Listed below are 8 cobalt-doped crystals that contain ruthenium with their distance to the site's neighbours and change in volume per atom, each worked out in the unnamed plane-wave code with PBE.

| crystal | crystal structure | defect | mean distance to neighbours (Å) | change in volume (%) |
|---|---|---|---|---|
| Ru2SiGe | P2_1 | Co-doped, cell of 32 atoms | 2.72 | −0.785 |
| PtRu5 | P-6m2 | Co-doped, +1.5% biaxial strain in the (0001) plane, cell of 24 atoms | 2.70 | −0.557 |
| Ru | fcc | Co-doped, cell of 27 atoms | 2.68 | −0.798 |
| Al2Ru | Fddd | Co-doped, cell of 24 atoms | 2.64 | −0.618 |
| RuS2 | Pnnm | Co-doped, cell of 24 atoms | 2.33 | −0.768 |
| RuP2 | Pnnm | Co-doped, cell of 24 atoms | 2.31 | −1.219 |
| Hf3Ru2 | P6_3/m | Co-doped, cell of 30 atoms | 2.26 | −1.091 |
| FeRuBi2O6 | R3 | Co-doped, cell of 40 atoms | 2.13 | 0.689 |

Of all the crystals in the table, Co-doped Ru2SiGe has the largest distance to the site's neighbours at 2.72 Å, while Co-doped FeRuBi2O6 has the smallest distance to the site's neighbours at 2.13 Å. Sorting by change in volume per atom leaves the distance to the site's neighbours scattered without a clear pattern.